**Crystals that contain nickel and their formation energy, net spin moment per atom and volume per atom**

The calculations cover 9 crystals that contain nickel. They were run with PBE+U in VASP. The table collects the resulting formation energy, net spin moment per atom and volume per atom. The mean atomic mass is not a calculated result. It follows directly from the formula.

<table>
<tr><th>crystal</th><th>formation energy (eV/atom)</th><th>net moment per atom (μB)</th><th>mean atomic mass (u)</th><th>volume per atom (Å³)</th></tr>
<tr><td>ScVNi2O6 (P2_1/m)</td><td>−2.157</td><td>0.4</td><td>30.93</td><td>10.38</td></tr>
<tr><td>Mg6CrNi3O12 (R32)</td><td>−2.055</td><td>0.1</td><td>25.72</td><td>10.40</td></tr>
<tr><td>Li2Ni2TeO6 (C2/m)</td><td>−1.722</td><td>0.0</td><td>32.26</td><td>10.57</td></tr>
<tr><td>Nb2Co2NiO8 (C2/c)</td><td>−2.241</td><td>0.6</td><td>37.72</td><td>11.41</td></tr>
<tr><td>Li2GaNiF7 (Ima2)</td><td>−2.860</td><td>0.0</td><td>25.03</td><td>12.09</td></tr>
<tr><td>BaSrNi4O8 (Pmmn)</td><td>−1.604</td><td>0.3</td><td>41.98</td><td>12.82</td></tr>
<tr><td>V2NiCuO7 (C2)</td><td>−1.887</td><td>0.0</td><td>30.56</td><td>13.96</td></tr>
<tr><td>GdCo6Ni3As5 (P6_3/mmc)</td><td>−0.301</td><td>0.6</td><td>70.77</td><td>14.24</td></tr>
<tr><td>CsMnNiF6 (Imma)</td><td>−2.760</td><td>0.2</td><td>40.06</td><td>16.12</td></tr>
</table>

A larger net spin moment per atom usually means a higher mean atomic mass in this table. The link is a tendency, not an exact one. An exception appears with ScVNi2O6 and CsMnNiF6. Of the two, ScVNi2O6 has the larger net spin moment per atom: 0.4 μB versus 0.2 μB. Its mean atomic mass, however, is lower: 30.93 u versus 40.06 u. Likewise, compare Mg6CrNi3O12 with Li2Ni2TeO6. The net spin moment per atom of Mg6CrNi3O12 is 0.1 μB, and that of Li2Ni2TeO6 is 0.0 μB. The larger net spin moment per atom belongs to Mg6CrNi3O12. The mean atomic mass of Mg6CrNi3O12 is nevertheless lower, with 25.72 u against 32.26 u.